# Calculated volume per atom, shear modulus and Debye temperature for crystals of space group P4/mmm

We calculated the volume per atom, shear modulus and Debye temperature of 16 crystals of space group P4/mmm with MACE-MPA-0. The calculations were run in MACE, and the results are collected in the table below.

\begin{tabular}{lrrr}
\hline
crystal & volume per atom (Å³) & shear modulus (GPa) & elastic Debye temperature (K) \\
\hline
ZrHfC2 & 12.89 & 195.9 & 639.1 \\
HfMoSi4 & 14.36 & 128.5 & 562.0 \\
NiRu & 12.46 & 112.0 & 465.7 \\
BaSrGe2O6 & 12.01 & 108.7 & 590.6 \\
La2AlNiO6 & 11.38 & 101.8 & 573.5 \\
MnFe5Co4 & 11.60 & 96.7 & 504.0 \\
Ta4Co2WMo & 15.62 & 87.7 & 324.4 \\
Ba2LaTi3O8 & 13.67 & 74.1 & 489.5 \\
ZrInN2 & 12.78 & 71.8 & 438.0 \\
PtRhW6 & 15.60 & 70.9 & 262.5 \\
Ca2ZrTaO6 & 13.66 & 62.8 & 474.0 \\
Ta2NbRu3 & 16.15 & 56.9 & 278.1 \\
CuMo & 13.90 & 56.8 & 341.6 \\
Ga2CoIr & 13.31 & 53.6 & 297.6 \\
CaTiTeO2 & 18.27 & 29.1 & 322.7 \\
LiMgH2 & 11.68 & 23.8 & 650.2 \\
\hline
\end{tabular}

The Debye temperature and the volume per atom tend to run in opposite directions here. Where the Debye temperature is higher, the volume per atom is mostly smaller. HfMoSi4 and ZrInN2 show an exception. The Debye temperature is higher for HfMoSi4 (562.0 K, against 438.0 K for ZrInN2), yet the volume per atom of HfMoSi4 is larger: 14.36 Å³ against 12.78 Å³. Of the crystals listed, LiMgH2 has the highest Debye temperature, at 650.2 K, and PtRhW6 has the lowest Debye temperature, at 262.5 K.